Here we look at 7 films that contain molybdenum. Their work function and density of states near the Fermi level were calculated with r2SCAN, using the unnamed plane-wave code, and are given in the table. All crystal structures come from an earlier relaxation with PBEsol.

```
crystal         crystal structure                    film  work function (eV)  DOS within 0.2 eV of the Fermi level (states/eV per atom)
Ta3W5Mo2(100)                   –  8 Å, Mo at the surface               3.974                                                      1.191
TiMo(100)                    Cmmm                   4.7 Å               3.489                                                      1.179
TaWMo(100)                      –  8 Å, Mo at the surface               4.048                                                      0.911
WMo2(001)                    Cmcm                   4.4 Å               4.506                                                      0.900
Mo3P2C(10-10)                 R32                   7.8 Å               4.367                                                      0.548
MoN(10-10)               P6_3/mmc                  12.3 Å               4.803                                                      0.495
ReMoTe2S2(110)               Imm2                   5.0 Å               4.779                                                      0.482
```

Of all the crystals in the table, MoN(10-10) has the largest work function (4.803 eV) and TiMo(100) the smallest (3.489 eV). Crystals with a larger work function mostly have a lower density of states near the Fermi level. This does not hold for Ta3W5Mo2(100) and TiMo(100), though: the work function of Ta3W5Mo2(100) is larger (3.974 eV compared with 3.489 eV), yet its density of states near the Fermi level is higher than that of TiMo(100) (1.191 states/eV per atom compared with 1.179 states/eV per atom).